**Computed change in volume per atom and distance to the site's neighbours in a set of point defects in crystals that contain selenium**

Listed here are 8 point defects in crystals that contain selenium together with their change in volume per atom and distance to the site's neighbours. The values were computed with PBE+D3(BJ) in VASP 6.6.1.

| crystal | crystal structure | defect | change in volume (%) | mean distance to neighbours (Å) |
|---|---|---|---|---|
| Mo2Se3S | P3m1 | 12.5% Nb | 0.43 | 2.55 |
| SnSe2 | CdI2 type | I-doped, cell of 27 atoms | 2.02 | 3.04 |
| In2SeS | P-6m2 | 6.25% Cd | −0.29 | 2.61 |
| TaMoSe2S2 | R3m | Cl-doped, cell of 24 atoms | −1.47 | 2.48 |
| Mo4TeSe5S2 | P3m1 | P-doped, cell of 36 atoms | −0.49 | 2.42 |
| Bi4Se3 | R-3m | Te-doped, +0.8% biaxial strain in the (0001) plane, cell of 28 atoms | 0.84 | 3.17 |
| Al2Se2BrCl | Pmm2 | 6.25% Sb, −1.2% biaxial strain in the (001) plane | 1.00 | 2.68 |
| WMoSeS3 | Cm | 8.33% Sb | 2.45 | 2.76 |

Of all entries, WMoSeS3 with 8.33% Sb has the largest change in volume per atom (2.45 %) and Cl-doped TaMoSe2S2 the smallest (−1.47 %). As a tendency, the crystals whose distance to the site's neighbours is larger also show a larger change in volume per atom. An exception is found in Te-doped Bi4Se3 and WMoSeS3 with 8.33% Sb: the distance to the site's neighbours of Te-doped Bi4Se3 is larger (3.17 Å against 2.76 Å), but its change in volume per atom of 0.84 % is smaller than the 2.45 % of WMoSeS3 with 8.33% Sb.